Using PBE in VASP, we calculated the distance to the site's neighbours, maximum gap near the Fermi level and change in volume per atom of 7 point defects in crystals that contain sulfur, and the results are collected in the table below.

```
crystal   crystal structure                                               defect  mean distance to neighbours (Å)  max. gap near the Fermi level (eV)  change in volume (%)
Na6Sn2S7               C2/c                           In-doped, cell of 30 atoms                           2.4785                                 1.9                -0.658
ZnS             zinc blende                                              6.25% N                           1.9784                                 1.9                -3.216
MgCd3S4                Amm2                                             8.33% In                           2.5768                                 1.3                 1.179
MgCdTeS                  Cm  11.1% Al, −0.5% biaxial strain in the (11-20) plane                           2.5429                                 0.8                -0.294
KAg2SbS4              I-42m                           Cd-doped, cell of 32 atoms                           2.6094                                 0.7                 1.285
CuSbS2                 Pnma                                             12.5% Zn                           2.3654                                 0.7                 0.884
FeS2                   Pa-3                           Ir-doped, cell of 24 atoms                           2.3476                                 0.2                 2.046
```

The maximum gap near the Fermi level and the change in volume per atom pull in opposite directions for most of these crystals, a larger maximum gap near the Fermi level generally coming with a smaller change in volume per atom. One pair that breaks the pattern is MgCd3S4 with 8.33% In and MgCdTeS with 11.1% Al. Although MgCd3S4 with 8.33% In has a larger maximum gap near the Fermi level (1.3 eV, compared with 0.8 eV for MgCdTeS with 11.1% Al), its change in volume per atom is larger (1.179 %, compared with -0.294 %).